**Calculated minimum optical phonon frequency, longitudinal speed of sound, mean nearest-neighbour distance and transverse speed of sound for crystals of four elements**

Listed here are 16 crystals of four elements with their minimum optical phonon frequency, longitudinal speed of sound, mean nearest-neighbour distance and transverse speed of sound. These are calculated values, obtained with PET-OMat-S in UPET, not measurements.

| crystal | structure | min. optical phonon at Γ (cm⁻¹) | longitudinal speed of sound (km/s) | mean nearest-neighbour distance (Å) | transverse speed of sound (km/s) |
|---|---|---|---|---|---|
| TaSi2BiO8 | I-4m2 | 107.49 | 6.5 | 1.749 | 3.31 |
| AlBPN | P3m1 | 170.43 | 9.9 | 1.782 | 5.90 |
| Fe2CoNiB4 | Pm | 190.93 | 7.8 | 1.956 | 4.27 |
| Li2ZrWO6 | R3 | 156.33 | 6.3 | 1.974 | 3.76 |
| ScAlGa6N8 | C2/m | 103.10 | 7.8 | 2.084 | 4.56 |
| TiCrMoN3 | P3m1 | 71.73 | 7.3 | 2.093 | 3.60 |
| ZrHf3Nb2N6 | P3m1 | 68.91 | 6.2 | 2.241 | 3.41 |
| CeDyFe2Si2 | P4mm | 96.51 | 4.6 | 2.512 | 2.51 |
| Ga2InSbAs2 | P3m1 | 39.56 | 3.9 | 2.586 | 2.20 |
| VWSi3Ge | P4mm | 139.98 | 6.8 | 2.592 | 4.15 |
| CoAg2SiTe4 | I-4 | 36.07 | 3.3 | 2.627 | 1.51 |
| SrLiGaP2 | I-4m2 | 76.12 | 4.9 | 2.633 | 2.65 |
| GaIn2SbAs2 | I-4m2 | 41.31 | 3.8 | 2.647 | 2.09 |
| TiNb3Al2Ru6 | P-3m1 | 94.71 | 6.2 | 2.675 | 3.35 |
| MgCd5Te4Se2 | P3m1 | 18.66 | 3.3 | 2.774 | 1.61 |
| Zn2SnTe2Se | P-3m1 | -66.39 | 3.5 | 2.876 | 1.75 |

Of the crystals listed, Zn2SnTe2Se has the largest mean nearest-neighbour distance, at 2.876 Å, and TaSi2BiO8 has the smallest mean nearest-neighbour distance, at 1.749 Å. The mean nearest-neighbour distance and the longitudinal speed of sound tend to run in opposite directions here. Where the mean nearest-neighbour distance is larger, the longitudinal speed of sound is mostly lower. Compare ScAlGa6N8 with TaSi2BiO8: the mean nearest-neighbour distance of ScAlGa6N8 is larger (2.084 Å against 1.749 Å), while its longitudinal speed of sound is higher (7.8 km/s against 6.5 km/s). This runs against the tendency. TaSi2BiO8 and AlBPN have nearly the same mean nearest-neighbour distance (1.749 Å and 1.782 Å), but clearly different longitudinal speeds of sound: 6.5 km/s and 9.9 km/s. The frequencies in this table follow the common convention that imaginary values are printed with a minus sign. Whenever one appears, the structure it belongs to is not stable in this form. Whether all of these crystals can be prepared is not something these calculations can answer. Some are known only from calculations.